Maximum gap near the Fermi level, change in volume per atom and distance to the site's neighbours for a set of point defects in crystals that contain silicon

For 9 point defects in crystals that contain silicon, the table gives the maximum gap near the Fermi level, change in volume per atom and distance to the site's neighbours. These are calculated values, obtained with PBEsol in Quantum ESPRESSO.

```
crystal    crystal structure                                                                defect  max. gap near the Fermi level (eV)  change in volume (%)  mean distance to neighbours (Å)
TiSiO4                 F-43m                                                                 25% F                               3.928                 7.636                             1.87
Si3GeO8                 C2/m                                                              16.7% Al                               3.837                 1.898                             1.87
LaNbSi2O8              I-4m2                                            Ga-doped, cell of 48 atoms                               2.255                 0.999                             1.82
SiGe2SnO8               Cmm2                                                                25% Ga                               1.988                 1.108                             1.98
SiC                 wurtzite                                             P-doped, cell of 48 atoms                               1.903                 2.301                             2.16
Si3Ge3N8                  Cc                                             V-doped, cell of 28 atoms                               1.696                 0.548                             1.86
LaTaSi2O8              I-4m2                                                              16.7% Sb                               0.588                 4.266                             1.96
ZnSiN2                   R3m  Se-doped, −1.2% biaxial strain in the (0001) plane, cell of 28 atoms                               0.403                 2.736                             2.22
Si                   diamond                                                              1.85% Al                               0.381                 0.552                             2.41
```

Of all entries, Si with 1.85% Al has the largest distance to the site's neighbours (2.41 Å) and Ga-doped LaNbSi2O8 has the smallest distance to the site's neighbours (1.82 Å). As a rough rule in this set, the larger the distance to the site's neighbours, the smaller the maximum gap near the Fermi level, with some pairs breaking the pattern.

Compare TiSiO4 with 25% F with Ga-doped LaNbSi2O8. The distance to the site's neighbours is 1.87 Å for TiSiO4 with 25% F and 1.82 Å for Ga-doped LaNbSi2O8, so TiSiO4 with 25% F has the larger distance to the site's neighbours. Even so, its maximum gap near the Fermi level is larger: 3.928 eV against 2.255 eV. The distance to the site's neighbours barely separates Si3GeO8 with 16.7% Al from V-doped Si3Ge3N8, 1.87 Å against 1.86 Å, while the maximum gap near the Fermi level does: 3.837 eV for Si3GeO8 with 16.7% Al and 1.696 eV for V-doped Si3Ge3N8. For the 5 entries that contain oxygen, the distance to the site's neighbours averages 1.90 Å. For all other entries the average is 2.16 Å.